Table of minimum direct gap and electron affinity for films that contain gallium

Below are 9 films that contain gallium. Their minimum direct gap and electron affinity were computed at the PBE+D3(BJ) level with CP2K 2026.2. The geometries used here come from an earlier relaxation with PBEsol.

| crystal | crystal structure | film | minimum direct gap (eV) | electron affinity (eV) |
|---|---|---|---|---|
| ZnGaTlO4(11-20) | R3m | 6.8 Å | 0.72 | 5.408 |
| Ga3NO3(0001) | P6_3/m | 7.8 Å | 0.77 | 4.553 |
| GaIn2N3(11-20) | P3m1 | 5.1 Å | 0.65 | 4.489 |
| GaCu2BS4(100) | I-4 | 12.7 Å | 1.25 | 4.242 |
| AlGaInP3(010) | Imm2 | 7.9 Å | 1.60 | 4.149 |
| AlGaS3(010) | Cm | 3.6 Å | 1.40 | 3.965 |
| Al2Ga2InSb5(11-20) | R3m | 4.4 Å | 1.40 | 3.738 |
| GaAs(11-20) | wurtzite | 12.0 Å | 1.25 | 3.680 |
| GaAlN2(010) | Pmc2_1 | 16.3 Å | 2.52 | 3.437 |

- Next we compare the electron affinity with the minimum direct gap. Crystals with a larger electron affinity mostly have a smaller minimum direct gap.
- An exception to the trend: AlGaInP3(010) has a larger electron affinity than GaAs(11-20) (4.149 eV against 3.680 eV), but a larger minimum direct gap (1.60 eV against 1.25 eV).
- The electron affinity ranges from 3.437 eV for GaAlN2(010) to 5.408 eV for ZnGaTlO4(11-20). So ZnGaTlO4(11-20) has the largest value, and GaAlN2(010) has the smallest.